The effective hole mass, minimum direct gap and mean nearest-neighbour distance below were calculated for 10 crystals of space group C2 with r2SCAN+rVV10, using VASP 6.6.1. Mean atomic masses come from the formulas, not from the calculations. Calculations of this kind do not show whether all of these crystals can be made, and some exist only on paper.

```
crystal,hole mass (mₑ),mean atomic mass (u),minimum direct gap (eV),mean nearest-neighbour distance (Å)
Sc3Al2InN6,0.5,32.3,2.2,2.12
Si11Ge,0.2,31.8,0.8,2.35
Si2SnO6,2.9,30.1,4.2,1.65
MgSnP2S6,1.0,39.7,2.5,2.18
Si11C,0.2,26.7,0.5,2.16
CdGe2SnO7,2.3,44.4,2.8,1.81
K2TaNbO6,1.7,44.8,4.3,2.10
Na2TaNbO6,2.5,41.6,4.4,2.03
Hg3SeS2,1.1,124.1,1.3,2.42
Si11Sn,0.2,35.6,0.8,2.37
```

Where the effective hole mass is larger, the mean nearest-neighbour distance is usually smaller. Hg3SeS2 goes against this: its effective hole mass is larger than that of Si11C (1.1 mₑ against 0.2 mₑ), yet its mean nearest-neighbour distance is larger (2.42 Å against 2.16 Å). The largest mean nearest-neighbour distance belongs to Hg3SeS2 at 2.42 Å, the smallest mean nearest-neighbour distance to Si2SnO6 at 1.65 Å.